## Crystals with the zinc-blende structure: band gaps

For 8 crystals with the zinc-blende structure, the band gaps were calculated at the HSE06 level using the unnamed code. The results are collected in the following table. Before the calculations, each structure was relaxed using r2SCAN. The mean atomic mass follows from the formula alone and is not computed.

| crystal | band gap (eV) | mean atomic mass (u) |
|---|---|---|
| InSb | 0.276 | 118.3 |
| SiGe | 1.090 | 50.4 |
| GaAs | 1.348 | 72.3 |
| AlSb | 1.783 | 74.4 |
| BAs | 1.826 | 42.9 |
| BP | 1.958 | 20.9 |
| SiC | 2.227 | 20.0 |
| GaN | 3.001 | 41.9 |

As a rule, though not without exception, a crystal with a higher mean atomic mass has a smaller band gap. An exception: AlSb has a higher mean atomic mass than SiGe (74.4 u and 50.4 u), but the band gap of AlSb, 1.783 eV, is larger than that of SiGe, 1.090 eV.